**Computed electron affinity, minimum direct gap and ionisation energy of selected single layers**

The table lists the electron affinity, minimum direct gap and ionisation energy of 12 single layers, calculated with r2SCAN+D3(BJ) in GPAW.

| crystal | electron affinity (eV) | minimum direct gap (eV) | ionisation energy (eV) |
|---|---|---|---|
| Ga2GePbTe2 | 4.314 | 0.163 | 4.5 |
| Sb2Se3 | 4.760 | 1.041 | 5.6 |
| LiAuI4 | 5.404 | 1.113 | 6.5 |
| MoTeSe | 3.838 | 1.378 | 5.2 |
| AgBiCl2O | 3.591 | 1.515 | 5.0 |
| W3MoS8 | 4.108 | 1.894 | 6.0 |
| ZrBrN | 4.447 | 2.272 | 6.7 |
| ZrPbBr6 | 4.201 | 3.040 | 7.2 |
| CdCl2 | 3.653 | 4.689 | 8.3 |
| Ge3Sb2O9 | 1.933 | 4.748 | 6.7 |
| MgI2 | 2.418 | 4.784 | 6.7 |
| BaSnF4 | 1.360 | 4.981 | 5.9 |

BaSnF4 has the largest minimum direct gap in the table, 4.981 eV, and Ga2GePbTe2 has the smallest, 0.163 eV. As a tendency, the minimum direct gap decreases as the electron affinity increases, so crystals with a larger electron affinity mostly show a smaller minimum direct gap. Compared with MoTeSe, ZrBrN has a larger electron affinity (4.447 eV against 3.838 eV) but a larger minimum direct gap (2.272 eV against 1.378 eV), which runs against the trend. The electron affinity is almost equal for AgBiCl2O and CdCl2, at 3.591 eV and 3.653 eV, while the minimum direct gap differs clearly, at 1.515 eV and 4.689 eV.